Table entries give the maximum shift of a host atom and defect formation energy for 19 indium interstitials. These values come from PET-OMAD-S calculations carried out in UPET 0.3.1.

```
crystal	crystal structure	defect	max. shift of a host atom (Å)	defect formation energy (eV)
AlGa3In3Sb7	R3m	In interstitial, cell of 43 atoms	2.69	1.095
GaIn2Sb2As	P3m1	In interstitial, cell of 25 atoms	2.59	1.210
Mg5In	P-62m	In interstitial, cell of 37 atoms	2.55	2.071
GaInAsP	R3m	In interstitial, cell of 29 atoms	2.45	1.988
In6SbAs2P3	P-4m2	In interstitial, cell of 25 atoms	1.91	1.563
Al2InP3	I-4m2	In interstitial, cell of 31 atoms	1.63	3.469
GaInAs2	R3m	In interstitial, cell of 29 atoms	1.61	2.405
In3Bi2Sb	Pmm2	In interstitial, cell of 25 atoms	1.48	0.788
In3As2N	P3m1	In interstitial, cell of 25 atoms	1.05	1.110
Hf2InN	P6_3/mmc	In interstitial, cell of 33 atoms	0.93	4.715
In3Sb2As	P-3m1	In interstitial, cell of 25 atoms	0.83	0.749
GaIn3O6	R3	In interstitial, cell of 41 atoms	0.68	5.091
InC	rock salt	In interstitial, cell of 33 atoms	0.56	3.553
InN	I4/mmm	In interstitial, −0.75% biaxial strain in the (001) plane, cell of 33 atoms	0.55	6.937
La4InTe3	I4/mmm	In interstitial, cell of 33 atoms	0.47	1.758
In4As3P	Cmm2	In interstitial, cell of 33 atoms	0.29	2.174
AlIn5As2P4	P3m1	In interstitial, cell of 37 atoms	0.26	1.972
In3Au2Sn	R3m	In interstitial, cell of 25 atoms	0.23	1.579
Al2InSb3	P3m1	In interstitial, cell of 37 atoms	0.23	1.220
```

Knowing the defect formation energy of a crystal in this table says little about its maximum shift of a host atom. The defect formation energy ranges from 0.749 eV for the In interstitial in In3Sb2As to 6.937 eV for the In interstitial in InN.

The defects carry no charge. Their energies are for exchange of atoms with the pure elements.